Calculated density, formation energy and mean nearest-neighbour distance for crystals that contain sulfur

Below you find the density, formation energy and mean nearest-neighbour distance of 13 crystals that contain sulfur. None of these values were measured. They were calculated with rev-vdW-DF2 in VASP 6.6.1. The average atomic mass is given for reference. It follows from the formula of each crystal.

| crystal | structure | density (g/cm³) | formation energy (eV/atom) | mean atomic mass (u) | mean nearest-neighbour distance (Å) |
|---|---|---|---|---|---|
| MnS2 | Pnnm | 4.7 | −0.75 | 40 | 2.2328 |
| FeS | NiAs type | 6.0 | −0.44 | 44 | 2.2995 |
| AgAuS2 | C2/m | 7.5 | −0.13 | 92 | 2.4055 |
| Pt2SnS6 | C2/m | 6.2 | −0.50 | 78 | 2.4176 |
| Sr3Co2S5Cl2 | I4/mmm | 4.0 | −1.50 | 51 | 2.5448 |
| Y2MgS4 | spinel | 3.2 | −2.07 | 47 | 2.5559 |
| Mo4Te3Se3S2 | Pm | 6.8 | −0.49 | 89 | 2.5697 |
| ZrSn3S8 | Cm | 4.2 | −0.78 | 59 | 2.5789 |
| Pt5Te3Se6S | P3m1 | 9.6 | −0.35 | 124 | 2.5806 |
| Ti2W2Te6SeS | Pm | 7.5 | −0.46 | 112 | 2.6149 |
| Sn4Se7S | R3m | 5.5 | −0.37 | 88 | 2.6949 |
| Sn4Te5S3 | Pm | 5.9 | −0.21 | 101 | 2.7856 |
| Pb4SeS3 | P4/mmm | 7.7 | −0.63 | 125 | 2.9832 |

The mean nearest-neighbour distance and the mean atomic mass tend to move together. Where the mean nearest-neighbour distance is larger, the mean atomic mass is usually higher too. A few crystals may not follow this. Take ZrSn3S8 and AgAuS2 as a counterexample. Their mean nearest-neighbour distance values are 2.5789 Å and 2.4055 Å. Their mean atomic mass values are 59 u and 92 u. So ZrSn3S8 has the larger mean nearest-neighbour distance, but its mean atomic mass is lower. Look at Y2MgS4 and Mo4Te3Se3S2. They nearly share the same mean nearest-neighbour distance: 2.5559 Å against 2.5697 Å. But the mean atomic mass of Y2MgS4 is 47 u, while that of Mo4Te3Se3S2 is 89 u. The mean nearest-neighbour distance is largest for Pb4SeS3. Its value is 2.9832 Å. The mean nearest-neighbour distance is smallest for MnS2. Its value is 2.2328 Å.